For 9 point defects in crystals that contain oxygen, the density of states near the Fermi level and maximum atomic spin moment were calculated in SIESTA 5.4.2 at the PBEsol level and are listed in the table. All calculations start from structures relaxed with r2SCAN.

| crystal | crystal structure | defect | DOS within 0.4 eV of the Fermi level (states/eV per atom) | max. spin moment of an atom (μB) |
|---|---|---|---|---|
| Ba3FeBi2O9 | P-3m1 | O vacancy (next to 2 Bi), cell of 29 atoms | 0.2 | 3.26 |
| NbCrO4 | I-4m2 | 5% N | 0.3 | 2.61 |
| Cu3Sn4O12 | Im-3 | 25% Ge | 0.3 | 0.17 |
| Y3TiO6 | P-62m | 8.33% P | 0.4 | 0.26 |
| Zn2CdCuO4 | P3m1 | 6.25% F | 0.4 | 0.00 |
| Sr2TiFeO6 | Fm-3m | Ba-doped, cell of 40 atoms | 0.4 | 1.86 |
| Mn2ZnO6 | P-31m | O vacancy, cell of 26 atoms | 0.4 | 2.36 |
| VO2 | P4_2/mnm | W-doped, cell of 24 atoms | 0.5 | 1.32 |
| Fe2O3 | R-3c | 16.7% P | 0.7 | 3.08 |

We see no clear link between the maximum atomic spin moment and the density of states near the Fermi level among these crystals. Averaged over the 3 crystals that contain iron, the maximum atomic spin moment is 2.73 μB. For the rest it is 1.12 μB. The O vacancy in Ba3FeBi2O9 has the largest maximum atomic spin moment, at 3.26 μB. Zn2CdCuO4 with 6.25% F has the smallest, at 0.00 μB.